The table lists electron affinity, ionisation energy and band gap for 6 films that contain indium, calculated with AM05 in Quantum ESPRESSO 7.5. Structures were relaxed beforehand with PBEsol.

```
crystal        crystal structure                     film  electron affinity (eV)  ionisation energy (eV)  band gap (eV)
InAs(110)            zinc blende                   17.2 Å                   4.351                   4.761          0.410
GaInN2(11-20)               P3m1                   10.1 Å                   4.547                   5.345          0.798
In5As2P3(110)                  –  10 Å, As at the surface                   3.927                   4.835          0.908
In2SeS(100)               Pmn2_1                    8.1 Å                   4.424                   5.389          0.965
GaInP2(11-20)                R3m                    8.0 Å                   3.940                   5.234          1.294
ScInO3(100)                 C2/m                   11.5 Å                   4.023                   6.094          2.071
```

Ionisation energy and band gap tend to rise together. The trend does not hold for GaInN2(11-20) and In5As2P3(110). GaInN2(11-20) has the higher ionisation energy, 5.345 eV against 4.835 eV, but its band gap is smaller, 0.798 eV against 0.908 eV. The ionisation energy is highest for ScInO3(100) (6.094 eV) and lowest for InAs(110) (4.761 eV).